Computed values of the distance to the site's neighbours, density of states near the Fermi level and substitution energy are given for 7 point defects in crystals that contain indium. We used r2SCAN within VASP 6.6.1.

| crystal | crystal structure | defect | mean distance to neighbours (Å) | DOS within 0.4 eV of the Fermi level (states/eV per atom) | substitution energy (eV) |
|---|---|---|---|---|---|
| Na3In2Ag | Fd-3m | Cd-doped, cell of 24 atoms | 3.017 | 0.33 | 0.00 |
| InRh | CsCl type | Pb-doped, cell of 32 atoms | 2.787 | 0.53 | 1.57 |
| In | I4/mmm | Bi-doped, cell of 32 atoms | 3.398 | 0.40 | 0.23 |
| InCu2Ag3 | P-6m2 | Pd-doped, cell of 24 atoms | 2.900 | 0.27 | -0.34 |
| InPt7 | Fm-3m | Ge-doped, cell of 32 atoms | 2.782 | 0.98 | 0.67 |
| In8As5N3 | I-4m2 | Se-doped, cell of 32 atoms | 2.708 | 0.09 | -0.94 |
| In2SbAs | R3m | Se-doped, cell of 28 atoms | 2.773 | 0.14 | -0.42 |

Among these crystals, the substitution energy is highest for Pb-doped InRh (1.57 eV). It is lowest for Se-doped In8As5N3 (-0.94 eV). A higher density of states near the Fermi level usually goes with a higher substitution energy in this set. The trend does not hold for Ge-doped InPt7 and Pb-doped InRh. Ge-doped InPt7 has a density of states near the Fermi level of 0.98 states/eV per atom, which is higher than the 0.53 states/eV per atom of Pb-doped InRh. Its substitution energy of 0.67 eV is still lower than the 1.57 eV of Pb-doped InRh. Defect energies are for neutral defects. Atoms are exchanged with the pure elements.